# A computational survey of band gap and volume per atom in crystals of space group I4_1/amd

Calculated values of the band gap and volume per atom are presented for 7 crystals of space group I4_1/amd. The calculations were carried out with SIESTA at the vdW-DF-cx level. The mean atomic mass listed in the table is obtained from the composition alone and not from the calculations.

```json
[
  {"crystal": "TiO2", "band gap (eV)": 2.0, "volume per atom (Å³)": 11.40, "mean atomic mass (u)": 26.62},
  {"crystal": "SiO2", "band gap (eV)": 5.7, "volume per atom (Å³)": 8.79, "mean atomic mass (u)": 20.03},
  {"crystal": "HfO2", "band gap (eV)": 4.4, "volume per atom (Å³)": 13.99, "mean atomic mass (u)": 70.16},
  {"crystal": "ZrO2", "band gap (eV)": 3.8, "volume per atom (Å³)": 14.33, "mean atomic mass (u)": 41.07},
  {"crystal": "NaBiS2", "band gap (eV)": 0.8, "volume per atom (Å³)": 23.69, "mean atomic mass (u)": 74.02},
  {"crystal": "HfSiO4", "band gap (eV)": 5.3, "volume per atom (Å³)": 10.82, "mean atomic mass (u)": 45.10},
  {"crystal": "CaSi2", "band gap (eV)": 0.0, "volume per atom (Å³)": 20.48, "mean atomic mass (u)": 32.08}
]
```

In broad terms, the band gap tends to be smaller where the volume per atom is larger. HfO2 and TiO2 run counter to this tendency. The volume per atom of HfO2 (13.99 Å³) exceeds that of TiO2 (11.40 Å³), whereas the band gap of HfO2 (4.4 eV) is larger than that of TiO2 (2.0 eV). The series TiO2 11.40 Å³, ZrO2 14.33 Å³, HfO2 13.99 Å³ differs only in one element, taken from successive rows of the same group, yet shows no monotonic trend in the volume per atom. Of the crystals considered, NaBiS2 has the largest volume per atom, at 23.69 Å³, whereas SiO2 has the smallest, at 8.79 Å³.